### Films with (111) faces and their surface energy and mean nearest-neighbour distance

We report the surface energy and mean nearest-neighbour distance of 12 films with (111) faces. The values were obtained from EAM calculations in LAMMPS.

```
crystal     crystal structure    film  surface energy (J/m²)  mean nearest-neighbour distance (Å)
W(111)                    bcc  22.8 Å                   3.33                                2.713
Ru(111)                   fcc   6.6 Å                   2.67                                2.701
Ta(111)                   bcc  16.3 Å                   2.53                                2.776
Nb(111)                   bcc   6.6 Å                   2.50                                2.689
Fe(111)                   bcc   4.9 Å                   1.99                                2.441
Pt(111)                   fcc  13.6 Å                   1.44                                2.712
Cu(111)                   fcc   8.2 Å                   1.24                                2.529
Pd(111)                   fcc  20.1 Å                   1.22                                2.724
Au(111)                   fcc   9.3 Å                   1.20                                2.779
Ag3Au(111)         Cu3Au type   9.6 Å                   0.94                                2.811
MgAg3(111)         Cu3Au type   4.8 Å                   0.74                                2.807
Ag(111)                   fcc  14.0 Å                   0.62                                2.875
```

Ag(111) shows the largest mean nearest-neighbour distance, 2.875 Å. At the other end, Fe(111) has the smallest mean nearest-neighbour distance, 2.441 Å. A larger mean nearest-neighbour distance generally goes with a lower surface energy, although not in every case. A departure from this pattern appears for W(111) and Fe(111). The mean nearest-neighbour distance is larger for W(111) (2.713 Å) than for Fe(111) (2.441 Å), yet the surface energy is higher for W(111) (3.33 J/m²) than for Fe(111) (1.99 J/m²). Ta(111) and Au(111) match closely in mean nearest-neighbour distance (2.776 Å, 2.779 Å) but not in surface energy (2.53 J/m², 1.20 J/m²).